### A table of crystals of space group P-4m2 that contain palladium with their elastic constant C44, lattice parameter a and elastic constant C13

Calculations with PET-OMat-S in UPET 0.3.1 supply the elastic constant C44, lattice parameter a and elastic constant C13 of 12 crystals of space group P-4m2 that contain palladium, and these values make up the table below.

```
crystal	C44 (GPa)	a (Å)	C13 (GPa)
NiPd2PtSi2	46.2	3.99	144.22
Cu7Ag2Pd3	64.6	3.77	117.67
Hf2CoPd3Si4	68.8	3.83	131.47
AlFeCu3Pd3	71.5	3.76	124.27
AlFeCo3Pd3	85.4	3.79	128.49
FeNi3Pd3Pt	88.8	3.78	147.02
AlFeNi3Pd3	91.2	3.74	128.41
MnCoPd3Pt3	93.3	3.90	146.51
Fe2Co3Pd3	98.2	3.75	107.00
Fe2Pd3Pt3	101.6	3.90	143.86
MnFeNi4Pd2	104.8	3.67	129.29
MnCo2Ni4Pd	116.8	3.59	122.77
```

A general tendency may be observed here: the larger the lattice parameter a, the higher, as a rule, the elastic constant C13. The tendency does not hold in every case. Compare Cu7Ag2Pd3 and MnFeNi4Pd2: the former has the larger lattice parameter a (3.77 Å against 3.67 Å), but its elastic constant C13 is lower (117.67 GPa against 129.29 GPa). The 4 crystals that contain platinum have a mean lattice parameter a of 3.89 Å, the others one of 3.74 Å. The lattice parameter a hardly distinguishes Cu7Ag2Pd3 (3.77 Å) from FeNi3Pd3Pt (3.78 Å). The elastic constant C13, however, does: 117.67 GPa for Cu7Ag2Pd3, 147.02 GPa for FeNi3Pd3Pt. Whether each of these crystals can be made is not settled by calculations of this kind. Some of them exist only on paper.